**Calculated volume per atom, formation energy and band gap of crystals of space group P4/mmm that contain oxygen**

Table 1 gives calculated values of volume per atom, formation energy and band gap for 8 crystals of space group P4/mmm that contain oxygen. The calculations used WC and were run in GPAW. The mean atomic mass is included for reference. It is obtained from the formula rather than computed.

```
crystal    volume per atom (Å³)  formation energy (eV/atom)  mean atomic mass (u)  band gap (eV)
BaZrAl2O6                  10.5                      -2.953                    38           1.69
K2TaNbO6                   12.7                      -2.670                    45           1.58
Cs2TaNbO6                  13.8                      -2.429                    64           1.35
BaZrGa2O6                  11.5                      -2.260                    46           1.53
CaNiO2                     11.2                      -1.903                    33           0.00
Mg2ZnCdO4                  10.6                      -1.896                    36           0.15
CaCuO2                     11.6                      -1.829                    34           0.00
LiInO                      13.4                      -1.143                    46           0.00
```

Where the band gap is larger, the formation energy is usually lower. The trend does not hold for BaZrGa2O6 relative to Cs2TaNbO6. The band gap is larger for BaZrGa2O6 (1.53 eV) than for Cs2TaNbO6 (1.35 eV). The formation energy of BaZrGa2O6 (-2.260 eV/atom) is nonetheless higher than that of Cs2TaNbO6 (-2.429 eV/atom). The band gaps reported here come from WC. They are usually smaller than measured values. Not every crystal considered here is known to be producible. Calculations of this type cannot decide that question, and some of the crystals exist only in theory.